**Effective electron mass, density and minimum direct gap for crystals that contain oxygen**

For 10 crystals that contain oxygen, the table gives the effective electron mass, density and minimum direct gap, as calculated with r2SCAN in the unnamed code.

\begin{tabular}{lrrrr}
\hline
crystal & structure & electron mass (mₑ) & density (g/cm³) & minimum direct gap (eV) \\
\hline
SrSc2SnO6 & R32 & 0.5 & 5.0 & 2.0 \\
Ti2SiPbO8 & P3m1 & 0.8 & 2.6 & 2.2 \\
Zn3Al2SnO8 & Cm & 0.3 & 5.5 & 2.4 \\
K2ScBO4 & F-43m & 0.5 & 2.7 & 3.6 \\
K4HfCO6 & Imm2 & 0.6 & 3.5 & 4.0 \\
Li2TaSbO6 & R-3 & 0.7 & 6.5 & 4.1 \\
NbAlSiGeO8 & I-4m2 & 1.9 & 4.8 & 4.2 \\
Ca2ZrHfO6 & P4/mmm & 0.5 & 5.4 & 4.3 \\
Mg4ZnO5 & Immm & 0.4 & 4.3 & 4.4 \\
Li2AlGaO4 & C2/m & 0.5 & 4.3 & 6.0 \\
\hline
\end{tabular}

The density is highest for Li2TaSbO6 (6.5 g/cm³) and lowest for Ti2SiPbO8 (2.6 g/cm³). In this table, density and effective electron mass show no clear relation.